Fermi velocity, minimum optical phonon frequency, maximum zone-centre phonon frequency without LO shift and density of states near the Fermi level for a set of crystals of two elements

The table below lists the Fermi velocity, minimum optical phonon frequency, maximum zone-centre phonon frequency without LO shift and density of states near the Fermi level of 10 crystals of two elements, as calculated with HSE06 in the unnamed code.

\begin{tabular}{lrrrrr}
\hline
crystal & structure & mean Fermi velocity (×10⁵ m/s) & min. optical phonon at Γ (cm⁻¹) & max. phonon at Γ, no LO shift (cm⁻¹) & DOS within 0.2 eV of the Fermi level (states/eV per atom) \\
\hline
PdTe & NiAs type & 5.509 & 76.68 & 173.8 & 0.451 \\
Pd3Pt & Cu3Au type & 3.270 & 135.25 & 219.2 & 1.300 \\
Cu2C & antifluorite & 8.823 & 206.33 & 345.0 & 0.382 \\
Au3Pt & Cu3Au type & 9.075 & 92.28 & 154.4 & 0.339 \\
Cu2O & antifluorite & 1.108 & -347.03 & 99.7 & 0.615 \\
Pt3Rh & Cu3Au type & 3.868 & 131.80 & 210.2 & 1.365 \\
AlSb & Cmcm & 8.354 & 75.82 & 246.1 & 0.326 \\
NiSn & NiAs type & 9.613 & 134.32 & 264.3 & 0.387 \\
PtRh3 & Cu3Au type & 5.555 & 163.09 & 233.0 & 0.994 \\
Sn2C & antifluorite & 9.550 & -119.50 & 122.2 & 0.195 \\
\hline
\end{tabular}

At the extremes of the table are NiSn, whose Fermi velocity of 9.613 ×10⁵ m/s is the highest Fermi velocity listed, and Cu2O, whose Fermi velocity of 1.108 ×10⁵ m/s is the lowest Fermi velocity. Crystals with a higher Fermi velocity tend, on the whole, to have a lower density of states near the Fermi level. NiSn departs from this trend. Its Fermi velocity is higher than that of AlSb (9.613 ×10⁵ m/s against 8.354 ×10⁵ m/s), yet its density of states near the Fermi level is higher (0.387 states/eV per atom against 0.326 states/eV per atom). A negative phonon frequency in the table stands for an imaginary one. It follows that the corresponding structure is not stable in this form.